The table lists density and volume per atom for 16 crystals of space group Pm, calculated with r2SCAN in VASP 6.6.1. The mean atomic mass is not a result of the calculations. It follows directly from the formula.

| crystal | density (g/cm³) | volume per atom (Å³) | mean atomic mass (u) |
|---|---|---|---|
| AlInAg2Se4 | 5.2 | 26.6 | 84.18 |
| Ta7NbC2N2 | 14.3 | 13.7 | 117.63 |
| HfTiNbWO8 | 7.6 | 11.5 | 52.59 |
| K2GeSnBr6 | 3.5 | 35.2 | 74.90 |
| Bi4Se4I3Cl | 6.4 | 34.1 | 130.66 |
| Zr3Ti5Si8 | 4.8 | 15.9 | 46.11 |
| SiGe10Sn | 5.1 | 23.5 | 72.76 |
| HfTi7Si7Ge | 5.3 | 15.2 | 48.92 |
| ZrNi2PdSi4 | 6.2 | 14.3 | 53.42 |
| Al2Ga2Sb2AsP | 4.5 | 25.3 | 67.85 |
| Si7Sn | 3.0 | 21.7 | 39.41 |
| MnW3B8 | 10.7 | 9.0 | 57.74 |
| Al4NiCuRhRu | 7.0 | 12.8 | 54.27 |
| Mg2Zn2Se3S | 3.9 | 23.6 | 56.04 |
| Hf3Ti2MoN6 | 10.5 | 10.7 | 67.60 |
| Pd2Pt2Si3Ge | 10.3 | 15.3 | 94.99 |

- There is a tendency for the density to be lower in crystals whose volume per atom is larger.
- Compare Bi4Se4I3Cl with Zr3Ti5Si8. With 34.1 Å³, Bi4Se4I3Cl has a larger volume per atom than Zr3Ti5Si8 (15.9 Å³), and still its density of 6.4 g/cm³ is higher than that of Zr3Ti5Si8, which is 4.8 g/cm³.
- Bi4Se4I3Cl is denser than Zr3Ti5Si8 even though its volume per atom is larger. The reason is that its atoms are heavier on average, 130.66 u against 46.11 u.
- A close match in volume per atom does not mean a close density: HfTi7Si7Ge (15.2 Å³, 5.3 g/cm³) and Pd2Pt2Si3Ge (15.3 Å³, 10.3 g/cm³) show this.